Here we look at 12 crystals that contain germanium. Their minimum optical phonon frequency and Young's modulus were calculated with PBE, using CP2K 2026.2, and are collected in the table.

| crystal | structure | min. optical phonon at Γ (cm⁻¹) | Young's modulus (GPa) |
|---|---|---|---|
| TaGe2 | P6_222 | 72.9 | 248.00 |
| Ge2PbC3 | P3m1 | 83.2 | 237.82 |
| HfZn2GeO6 | R3 | 65.7 | 233.50 |
| NiPtSiGe | P4mm | 78.5 | 135.11 |
| Si2Ge2PbC | P3m1 | 57.5 | 123.48 |
| Ge7C | P3m1 | 50.5 | 113.52 |
| Ge2SeS | P4/mmm | -135.3 | 113.24 |
| GeSn2C | P-4m2 | 74.4 | 95.39 |
| Ge2PbSe3 | P-3m1 | -74.2 | 92.27 |
| GeSn2C | P3m1 | 51.0 | 87.35 |
| Ge5Pb3 | Cm | 20.9 | 52.98 |
| CuAgGeTe3 | Cm | 32.7 | 42.42 |

If we order the crystals by Young's modulus, the minimum optical phonon frequency mostly increases along the list as well. Not every pair follows this. Although Si2Ge2PbC has a higher Young's modulus than GeSn2C (P-4m2) (123.48 GPa against 95.39 GPa), its minimum optical phonon frequency is lower (57.5 cm⁻¹ against 74.4 cm⁻¹). Looking down the Young's modulus column, the largest value belongs to TaGe2 (248.00 GPa) and the smallest to CuAgGeTe3 (42.42 GPa). In the table of phonon frequencies, a negative entry stands for an imaginary frequency. An imaginary frequency tells us that the structure is not stable in this form.